The table lists the lattice parameter b, band gap and volume per atom of 12 crystals of space group Cm that contain nitrogen, calculated with AM05 in VASP 6.6.1.

\begin{tabular}{lrrr}
\hline
crystal & b (Å) & band gap (eV) & volume per atom (Å³) \\
\hline
WN & 2.8936 & 0.000 & 10.7 \\
TiN & 2.9203 & 0.000 & 10.3 \\
HfWN2 & 2.9426 & 0.000 & 10.7 \\
SiGeN2O & 2.9836 & 3.838 & 13.0 \\
NbN & 3.0171 & 0.000 & 11.8 \\
Al2GaInN4 & 3.2228 & 1.770 & 11.9 \\
Y2Sc3AlN6 & 3.2234 & 0.220 & 12.0 \\
Y2AlIn3N6 & 3.3211 & 0.620 & 12.6 \\
AlGaIn2N4 & 3.3268 & 0.595 & 13.1 \\
Y2AlGa3N6 & 3.3280 & 1.730 & 13.0 \\
YAl2InN4 & 3.3668 & 1.538 & 13.4 \\
InTlN2 & 3.6067 & 0.000 & 16.5 \\
\hline
\end{tabular}

The volume per atom and the lattice parameter b tend to rise together. Compare SiGeN2O with Y2Sc3AlN6: the volume per atom is 13.0 Å³ and 12.0 Å³ respectively, so SiGeN2O has the larger volume per atom, yet its lattice parameter b is smaller (2.9836 Å against 3.2234 Å).

Band gaps calculated with AM05 are usually smaller than measured ones.